**Calculated outward shift of the neighbours and maximum shift of a host atom for point defects in crystals that contain zirconium**

The table lists outward shift of the neighbours and maximum shift of a host atom for 8 point defects in crystals that contain zirconium, calculated with SevenNet-0 in SevenNet 0.13.0.

| crystal | crystal structure | defect | mean outward shift of neighbours (Å) | max. shift of a host atom (Å) |
|---|---|---|---|---|
| Ba2Zr2N3F3 | P-4m2 | N vacancy (6-fold site), cell of 29 atoms | 0.16 | 0.2 |
| ZrRu2 | P6_3/mmc | Zr vacancy, cell of 35 atoms | -0.03 | 0.2 |
| Zr2HfTi3N6 | Cm | Zr vacancy (site 2 of 2), cell of 35 atoms | 0.06 | 0.1 |
| ZrHfGe2O8 | I-4m2 | Zr-on-Ge antisite (site 2 of 2), cell of 36 atoms | 0.17 | 0.2 |
| ZrHf2MoO8 | Amm2 | O vacancy (site 3 of 6), cell of 23 atoms | -0.05 | 0.3 |
| BaZr2PbO6 | Amm2 | O vacancy (6-fold site), cell of 29 atoms | 0.13 | 0.6 |
| Zr2Ti2Si3Ge | Pm | Si-on-Ge antisite, cell of 32 atoms | -0.02 | 0.1 |
| ZrHfO4 | I4_1/a | Zr-on-Hf antisite, cell of 24 atoms | 0.04 | 0.0 |

In maximum shift of a host atom, the table spans from the Zr-on-Hf antisite in ZrHfO4, at 0.0 Å, up to the O vacancy in BaZr2PbO6, at 0.6 Å. In this table, maximum shift of a host atom and outward shift of the neighbours show no clear relation to each other.